Below are 11 crystals that contain copper with their elastic constant C44 and elastic constant C33, each calculated in SIESTA using PBE.

```
crystal	structure	C44 (GPa)	C33 (GPa)
CuBiO3	R-3c	51.87	85
CaCu5	P6/mmm	46.07	183
CaCuO2	P4/mmm	36.47	182
CuH	wurtzite	36.38	173
CuSnP2	I-42d	27.94	94
Cu2GeO4	I-42m	24.67	66
GaCuO2	P6_3/mmc	23.19	438
ZnCuO2	R3m	20.99	179
CuS	wurtzite	16.14	134
ZnCuSe2	R3m	12.96	90
CuO	P4_2/mmc	2.82	330
```

Of all entries, CuO shows the lowest elastic constant C44, 2.82 GPa, and CuBiO3 the highest elastic constant C44, 51.87 GPa. The elastic constant C44 and the elastic constant C33 show no clear relation here.